We calculated the density and volume per atom of 10 crystals that contain indium. The method was r2SCAN, and the program was VASP 6.6.1. The results are in the table. No calculation was needed for the mean atomic mass. The formula fixed it.

| crystal | density (g/cm³) | volume per atom (Å³) | mean atomic mass (u) |
|---|---|---|---|
| AlInAs2 (P-4m2) | 4.754 | 25.47 | 72.9 |
| In2SbAs (R3m) | 5.557 | 31.85 | 106.6 |
| In3BAs4 (P-43m) | 5.636 | 24.12 | 81.9 |
| In4Bi3Sb (P-4m2) | 6.648 | 37.72 | 151.0 |
| InSe (C2/m) | 5.634 | 28.56 | 96.9 |
| InSb (I-4m2) | 7.119 | 27.59 | 118.3 |
| GaIn3As4 (Amm2) | 5.481 | 27.04 | 89.2 |
| RbIn3 (Cu3Au type) | 5.505 | 32.42 | 107.5 |
| InSb (P6_3/mmc) | 5.770 | 34.04 | 118.3 |
| Ga2InP3 (P3m1) | 4.364 | 22.02 | 57.9 |

The largest volume per atom belonged to In4Bi3Sb. It came to 37.72 Å³. The smallest belonged to Ga2InP3, at 22.02 Å³. We saw a tendency in the table. Where the volume per atom was larger, the mean atomic mass was mostly higher too.

An exception appeared with In2SbAs. Its volume per atom of 31.85 Å³ exceeded the 27.59 Å³ of InSb (I-4m2). Its mean atomic mass of 106.6 u was nonetheless lower than that of InSb (I-4m2), which was 118.3 u. Among the crystals that contain antimony, 4 in all, the volume per atom averaged 32.80 Å³. The remaining crystals averaged 26.61 Å³.